# Films with (100) faces: calculated band gap and electron affinity

Calculated values of band gap and electron affinity are reported here for 17 films with (100) faces. They were obtained with SIESTA at the LDA level.

| crystal | crystal structure | film | band gap (eV) | electron affinity (eV) |
|---|---|---|---|---|
| GeSnO4(100) | Cmmm | 9.8 Å | 0.42 | 7.5 |
| SnO2(100) | rutile | 4.8 Å | 1.55 | 6.6 |
| GaInTeS(100) | Pmn2_1 | 8.2 Å | 0.49 | 5.0 |
| TaAlO4(100) | I-4m2 | 5.7 Å | 1.72 | 4.6 |
| CaMnO3(100) | Pnma | 5.3 Å | 0.53 | 4.5 |
| GaInTe5(100) | I-4 | 11.9 Å | 0.79 | 4.5 |
| Cd2TeSe(100) | Pmn2_1 | 8.9 Å | 1.49 | 4.2 |
| Cd2SeS(100) | Pmn2_1 | 6.3 Å | 2.05 | 4.1 |
| HfTiO4(100) | I-4m2 | 7.8 Å | 3.00 | 4.0 |
| Al2Ga2InP5(100) | Imm2 | 3.9 Å | 1.66 | 3.8 |
| Pb2SeS(100) | P4/nmm | 8.6 Å | 0.95 | 3.7 |
| SnPbTeSe(100) | P4/nmm | 4.4 Å | 1.08 | 3.7 |
| CuBiSeO(100) | P4/nmm | 3.9 Å | 0.47 | 3.6 |
| SrCu2S2(100) | I4/mmm | 11.2 Å | 0.42 | 3.5 |
| LiZrSiP(100) | P4/nmm | 3.5 Å | 0.30 | 3.3 |
| SiSn(100) | Pmma | 4.1 Å, H-capped | 1.81 | 3.2 |
| Sc5InN6(100) | C2/m | 6.8 Å | 0.67 | 3.1 |

Within this set, the band gap shows no systematic dependence on the electron affinity. The mean electron affinity is 5.1 eV for the 6 crystals that contain oxygen and 3.8 eV for those that do not.